Young's modulus and elastic constant C33 for crystals that contain hafnium

Listed below are 10 crystals that contain hafnium. For each, the Young's modulus and elastic constant C33 were calculated with MACE-MPA-0, using MACE 0.3.16. Not every crystal listed here is known to be synthesizable. Some exist only as calculated structures.

```
crystal      structure  Young's modulus (GPa)  C33 (GPa)
HfZnCu2Se4       I-42m                     41         75
ZrHfSiGeS8         I-4                     87        150
Ba4Hf5PbO15     P4/mmm                    236        305
Hf4MoN5           R-3m                    294        368
CaHfAs2           R-3m                    121        125
ZrHfAl4C5          R3m                    281        341
Hf3Al2MoN2        P3m1                    203        251
Zr3Hf4N7          R-3m                    332        397
ZrHf5C2N4        P-3m1                    398        461
Hf3VCN3           I4mm                    390        458
```

ZrHf5C2N4 has the highest elastic constant C33, with 461 GPa. HfZnCu2Se4 has the lowest, with 75 GPa. Crystals with a higher elastic constant C33 mostly have a higher Young's modulus as well. This is a tendency, and exceptions occur. Against the trend, the Young's modulus of ZrHfSiGeS8 is lower than that of CaHfAs2, at 87 GPa against 121 GPa. This holds although the elastic constant C33 of ZrHfSiGeS8 is higher, at 150 GPa against 125 GPa. Among the crystals, 5 contain nitrogen. Their mean elastic constant C33 is 387 GPa, against 199 GPa for the rest.